Table of densities of states near the Fermi level for crystals of two elements

What follows are calculated densities of states near the Fermi level for 17 crystals of two elements. I did the calculations in VASP at the revTPSS level. I should mention that the geometries were relaxed beforehand with PBEsol. The mean atomic mass I list is simply worked out from the formula of each crystal.

| crystal | DOS within 0.2 eV of the Fermi level (states/eV per atom) | mean atomic mass (u) |
|---|---|---|
| TaN (WC type) | 0.033 | 97 |
| MoB4 (Immm) | 0.081 | 28 |
| ZrSi (Pnma) | 0.250 | 60 |
| PdGe (Pnma) | 0.287 | 90 |
| IrSi (Pnma) | 0.393 | 110 |
| PtTe2 (CdI2 type) | 0.420 | 150 |
| Ga3In5 (Pmmm) | 0.422 | 98 |
| SnC (WC type) | 0.453 | 65 |
| MoAs (P6_3/mmc) | 0.465 | 85 |
| TiB (Pnma) | 0.478 | 29 |
| CoCu (WC type) | 0.737 | 61 |
| Ta2Co (I4/mcm) | 0.818 | 140 |
| FePd3 (R-3m) | 0.896 | 94 |
| Nb4N (Pm-3m) | 0.942 | 77 |
| Zr3Zn (Pmm2) | 1.015 | 85 |
| MoP (rock salt) | 1.177 | 63 |
| PtRh3 (Imm2) | 1.841 | 126 |

The spread in density of states near the Fermi level is set by PtRh3, at 1.841 states/eV per atom, and TaN, at 0.033 states/eV per atom. As far as I can tell, knowing the mean atomic mass of a crystal in this set tells you little about its density of states near the Fermi level.